Calculated outward shift of the neighbours and defect formation energy for tellurium vacancies

The table below lists the calculated outward shift of the neighbours and defect formation energy of 12 tellurium vacancies. All values were obtained with PET-MAD-S 1.6+D3(BJ) in UPET.

```json
[
  {"crystal": "Mo4Te3SeS4", "crystal structure": "Pm", "defect": "Te vacancy (site 3 of 3), cell of 23 atoms", "mean outward shift of neighbours (Å)": 0.00, "defect formation energy (eV)": 2.046},
  {"crystal": "Sb2TeSe2", "crystal structure": "R-3m", "defect": "Te vacancy, cell of 34 atoms", "mean outward shift of neighbours (Å)": -0.03, "defect formation energy (eV)": 1.357},
  {"crystal": "Sb4Te3Se3", "crystal structure": "C2/m", "defect": "Te vacancy (6-fold site), cell of 29 atoms", "mean outward shift of neighbours (Å)": -0.11, "defect formation energy (eV)": 1.720},
  {"crystal": "Cd5HgTe6", "crystal structure": "P3m1", "defect": "Te vacancy (site 1 of 6), cell of 35 atoms", "mean outward shift of neighbours (Å)": -0.11, "defect formation energy (eV)": 1.708},
  {"crystal": "BiSbTe3", "crystal structure": "Cm", "defect": "Te vacancy (site 9 of 9), cell of 29 atoms", "mean outward shift of neighbours (Å)": -0.15, "defect formation energy (eV)": 1.711},
  {"crystal": "ZnTe", "crystal structure": "Imm2", "defect": "Te vacancy, −3% biaxial strain in the (110) plane, cell of 31 atoms", "mean outward shift of neighbours (Å)": -0.17, "defect formation energy (eV)": 3.589},
  {"crystal": "Zn2BeTeS2", "crystal structure": "Imm2", "defect": "Te vacancy, cell of 29 atoms", "mean outward shift of neighbours (Å)": -0.18, "defect formation energy (eV)": 2.569},
  {"crystal": "BiSb3Te4Se2", "crystal structure": "R3m", "defect": "Te vacancy (site 4 of 4), cell of 29 atoms", "mean outward shift of neighbours (Å)": -0.20, "defect formation energy (eV)": 1.848},
  {"crystal": "BiSb3Te5Se", "crystal structure": "R3m", "defect": "Te vacancy (site 3 of 5), cell of 29 atoms", "mean outward shift of neighbours (Å)": -0.22, "defect formation energy (eV)": 1.580},
  {"crystal": "ZnCdTe2", "crystal structure": "P3m1", "defect": "Te vacancy (next to 1 Cd and 3 Zn), cell of 35 atoms", "mean outward shift of neighbours (Å)": -0.23, "defect formation energy (eV)": 3.458},
  {"crystal": "BiSbTe2Se", "crystal structure": "R3m", "defect": "Te vacancy (next to 3 Bi), cell of 34 atoms", "mean outward shift of neighbours (Å)": -0.25, "defect formation energy (eV)": 1.771},
  {"crystal": "Te", "crystal structure": "P3_221", "defect": "Te vacancy, +1.6% biaxial strain in the (0001) plane, cell of 26 atoms", "mean outward shift of neighbours (Å)": -0.49, "defect formation energy (eV)": 1.024}
]
```

The largest outward shift of the neighbours in the table belongs to the Te vacancy in Mo4Te3SeS4 (0.00 Å), the smallest to the Te vacancy in Te (-0.49 Å). Knowing the defect formation energy of one of these crystals says little about its outward shift of the neighbours. The defect energies apply to neutral defects, with atoms exchanged with the pure elements.